## Formation energy and mean nearest-neighbour distance, computed for crystals of space group Fm-3m

Calculations with RPBE in SIESTA gave the formation energy and mean nearest-neighbour distance of 14 crystals of space group Fm-3m shown in the table.

| crystal | formation energy (eV/atom) | mean nearest-neighbour distance (Å) |
|---|---|---|
| Ba2SnPbO6 | -1.76 | 2.321 |
| La3In | -0.14 | 3.570 |
| Ba2HfTiO6 | -3.18 | 2.215 |
| ZrNbCl6 | -1.45 | 2.467 |
| Rb2CdHgF6 | -2.47 | 2.470 |
| K2NbSbO6 | -1.87 | 2.192 |
| Ba2LaPO6 | -2.56 | 2.084 |
| Cs2CdHgCl6 | -1.63 | 2.921 |
| TiNbCl6 | -1.37 | 2.426 |
| Ba2TiSnO6 | -2.52 | 2.210 |
| Ba2NbAlO6 | -2.87 | 2.185 |
| Cs6TeSF2 | -1.83 | 3.217 |
| Ba2ZrSnO6 | -2.65 | 2.298 |
| HfNbCl6 | -1.40 | 2.471 |

The largest mean nearest-neighbour distance in the table is that of La3In (3.570 Å), the smallest that of Ba2LaPO6 (2.084 Å). The data show a general tendency for mean nearest-neighbour distance to increase as formation energy increases. The tendency does not hold for TiNbCl6 compared with Cs6TeSF2. Although TiNbCl6 has the higher formation energy (-1.37 eV/atom, against -1.83 eV/atom for Cs6TeSF2), its mean nearest-neighbour distance of 2.426 Å is smaller than the 3.217 Å of Cs6TeSF2. Another case: Ba2SnPbO6 has a higher formation energy than Rb2CdHgF6 (-1.76 eV/atom vs. -2.47 eV/atom), while the mean nearest-neighbour distance of Ba2SnPbO6 (2.321 Å) is smaller than that of Rb2CdHgF6 (2.470 Å).